# Crystals of space group Pm that contain selenium: lattice parameter b and mean nearest-neighbour distance

Using LDA as implemented in CP2K, the lattice parameter b and mean nearest-neighbour distance were calculated for 18 crystals of space group Pm that contain selenium. The results are shown below.

```json
[
  {"crystal": "Al4TeSeS2", "b (Å)": 3.7654, "mean nearest-neighbour distance (Å)": 2.3472},
  {"crystal": "Zn2Hg2Te3Se", "b (Å)": 4.3493, "mean nearest-neighbour distance (Å)": 2.5718},
  {"crystal": "HgSnTeSe", "b (Å)": 4.1184, "mean nearest-neighbour distance (Å)": 2.8430},
  {"crystal": "Cd3HgSe4", "b (Å)": 4.2770, "mean nearest-neighbour distance (Å)": 2.6170},
  {"crystal": "Mg2CdSn5Se8", "b (Å)": 4.0622, "mean nearest-neighbour distance (Å)": 2.6629},
  {"crystal": "ZnCd2HgSe4", "b (Å)": 4.1842, "mean nearest-neighbour distance (Å)": 2.5233},
  {"crystal": "AlInTeSe", "b (Å)": 3.9847, "mean nearest-neighbour distance (Å)": 2.5453},
  {"crystal": "Ge6Sn2TeSe7", "b (Å)": 3.9888, "mean nearest-neighbour distance (Å)": 2.6667},
  {"crystal": "Fe2TeSe3", "b (Å)": 3.6100, "mean nearest-neighbour distance (Å)": 2.3565},
  {"crystal": "In4TeSeS2", "b (Å)": 4.0840, "mean nearest-neighbour distance (Å)": 2.5878},
  {"crystal": "Ga4TeSeS2", "b (Å)": 3.7871, "mean nearest-neighbour distance (Å)": 2.3632},
  {"crystal": "Ga4Te3Se", "b (Å)": 3.9726, "mean nearest-neighbour distance (Å)": 2.5008},
  {"crystal": "Mo4TeSe2S5", "b (Å)": 3.2087, "mean nearest-neighbour distance (Å)": 2.4331},
  {"crystal": "Mg2Hg2Te3Se", "b (Å)": 4.4988, "mean nearest-neighbour distance (Å)": 2.6879},
  {"crystal": "CdSnTeSe", "b (Å)": 4.1988, "mean nearest-neighbour distance (Å)": 2.8481},
  {"crystal": "SbAs3Te3Se3", "b (Å)": 3.9686, "mean nearest-neighbour distance (Å)": 2.7189},
  {"crystal": "AlGaIn2Te2Se2", "b (Å)": 3.9945, "mean nearest-neighbour distance (Å)": 2.5560},
  {"crystal": "MoSeS", "b (Å)": 3.1954, "mean nearest-neighbour distance (Å)": 2.4260}
]
```

As a rule, the lattice parameter b and the mean nearest-neighbour distance rise together here, although the rule need not hold for every pair. Not every pair follows this. Although ZnCd2HgSe4 has a larger lattice parameter b than SbAs3Te3Se3 (4.1842 Å against 3.9686 Å), its mean nearest-neighbour distance is smaller (2.5233 Å against 2.7189 Å). The largest lattice parameter b in the table is that of Mg2Hg2Te3Se, at 4.4988 Å. At the other end stands MoSeS, with 3.1954 Å. The 5 crystals that contain sulfur have a mean lattice parameter b of 3.6081 Å. The others have a mean of 4.0929 Å. In the series Al4TeSeS2 3.7654 Å, Ga4TeSeS2 3.7871 Å, In4TeSeS2 4.0840 Å, only one element changes, and the lattice parameter b increases every time it is replaced by the next heavier one. Calculations of this kind do not tell us whether all of these crystals can be made. Some of them exist only on paper.